This section reports the formation energy, lattice parameter a and density of 12 crystals of space group P3m1 that contain sulfur. The values were calculated with GPAW, using PBE+D3(BJ).

| crystal | formation energy (eV/atom) | a (Å) | density (g/cm³) |
|---|---|---|---|
| ZrTi2SeS5 | −1.445 | 3.48 | 3.998 |
| HfSnS4 | −1.125 | 3.63 | 5.289 |
| ScAuSeS | −0.926 | 4.22 | 6.221 |
| Ta2W2Se3S5 | −0.923 | 3.27 | 8.217 |
| Nb2TeSe2S | −0.822 | 3.44 | 6.469 |
| NbTeS | −0.791 | 3.45 | 6.468 |
| Mo4TeSe5S2 | −0.696 | 3.27 | 6.884 |
| TaSn4SeS9 | −0.621 | 3.61 | 5.173 |
| TiSn3Se6S2 | −0.583 | 3.73 | 5.507 |
| W3SnSe3S5 | −0.576 | 3.26 | 7.636 |
| NbSnSe2S2 | −0.570 | 3.51 | 5.644 |
| WSnSeS3 | −0.439 | 3.39 | 6.580 |

When the crystals are compared in pairs, the one with the higher density usually has the smaller lattice parameter a. This does not hold for ScAuSeS compared with ZrTi2SeS5. With a higher density, 6.221 g/cm³ versus 3.998 g/cm³, ScAuSeS nonetheless has a larger lattice parameter a, 4.22 Å versus 3.48 Å.

The lattice parameters a range from 3.26 Å for W3SnSe3S5 to 4.22 Å for ScAuSeS. The 3 crystals that contain tungsten have a mean lattice parameter a of 3.31 Å, against 3.59 Å for the rest.